Calculated with HSE06@PBE in GPAW, the band gaps of 7 crystals of space group Pnnm are summarized in the following table. Structural relaxation had been carried out beforehand with PBE. From the formula alone, the mean atomic mass is fixed, so it is not a computed result.

| crystal | band gap (eV) | mean atomic mass (u) |
|---|---|---|
| Al2O3 | 5.138 | 20.39 |
| GaHO2 | 4.632 | 25.68 |
| WP2O8 | 3.486 | 33.98 |
| MoP2O8 | 2.864 | 25.99 |
| Mg3B2S6 | 2.860 | 26.08 |
| La4S3N2 | 2.108 | 75.54 |
| La4Se3N2 | 2.019 | 91.17 |

At 5.138 eV, the band gap of Al2O3 is the largest in the table. That of La4Se3N2, 2.019 eV, is the smallest. A larger band gap mostly goes together with a lower mean atomic mass. Exceptions do occur. WP2O8 has a larger band gap than MoP2O8 (3.486 eV against 2.864 eV), yet its mean atomic mass is higher (33.98 u against 25.99 u). For the 4 entries that contain oxygen, the mean band gap is 4.030 eV, against 2.329 eV for the others.